## Crystals of space group Pm compared by Debye temperature and shear modulus

Below are calculated values of Debye temperature and shear modulus for 7 crystals of space group Pm. The calculations used PET-MAD-S 1.6 in UPET.

\begin{tabular}{lrr}
\hline
crystal & elastic Debye temperature (K) & shear modulus (GPa) \\
\hline
ZnHg3Se2S2 & 170 & 16.07 \\
In4BiSbP2 & 214 & 23.31 \\
AlGaIn2SbAs3 & 263 & 29.36 \\
ZrSi3Ge2N8 & 405 & 32.04 \\
Ga2Au2SeS3 & 256 & 32.38 \\
GaIn3Tl4C6 & 255 & 34.58 \\
Sc6AlIn3N10 & 703 & 131.05 \\
\hline
\end{tabular}

Of all entries, Sc6AlIn3N10 shows the highest shear modulus (131.05 GPa). The lowest shear modulus belongs to ZnHg3Se2S2 (16.07 GPa). In this table, the Debye temperature tends to be higher where the shear modulus is higher. GaIn3Tl4C6 has a higher shear modulus than AlGaIn2SbAs3, at 34.58 GPa against 29.36 GPa. Yet its Debye temperature is lower, at 255 K against 263 K.